Calculated lattice parameter a, lattice parameter b and band gap across crystals of space group I222

Here we compare 6 crystals of space group I222 by their lattice parameter a, lattice parameter b and band gap. Every value comes from a PBE+D3(BJ) calculation in VASP. Measured band gaps are usually larger than those that PBE+D3(BJ) predicts.

```
crystal,a (Å),b (Å),band gap (eV)
BPTe4,6.13,6.4390,0.0
AlPTe4,6.09,6.3476,0.0
AlPSe4,5.84,5.9486,1.0
AlPS4,5.50,5.6414,2.3
BPS4,5.23,5.4841,1.9
BPO4,4.23,4.5321,6.0
```

Each step down the group brings a smaller value of the band gap: AlPS4 2.3 eV, AlPSe4 1.0 eV, AlPTe4 0.0 eV. Crystals with a larger band gap mostly have a smaller lattice parameter b. With a band gap of 2.3 eV, AlPS4 outranks BPS4 at 1.9 eV. Its lattice parameter b, however, comes out larger: 5.6414 Å for AlPS4 against 5.4841 Å for BPS4.